### Calculated band gaps of crystals of space group R-3m that contain bismuth

The following table contains the band gaps of 6 crystals of space group R-3m that contain bismuth. None of the values are measured. They were obtained from calculations with r2SCAN+rVV10 in VASP. All structures had first been relaxed using PBEsol, and these calculations start from the relaxed geometries. The mean atomic mass is not a result of the calculations. It follows directly from the chemical formula.

```
crystal   band gap (eV)  mean atomic mass (u)
KBiS2               1.8                    78
AgBiS2              0.7                    95
TlBiTe2             0.4                   167
AgBiSe2             0.4                   119
SnBi3               0.0                   186
NaAg4Bi2            0.0                   125
```

The band gap and the mean atomic mass tend to move in opposite directions: most crystals with a larger band gap have a lower mean atomic mass. The comparison of TlBiTe2 with NaAg4Bi2 runs against this pattern. Although TlBiTe2 has a larger band gap (0.4 eV versus 0.0 eV), its mean atomic mass of 167 u is higher than that of NaAg4Bi2 (125 u).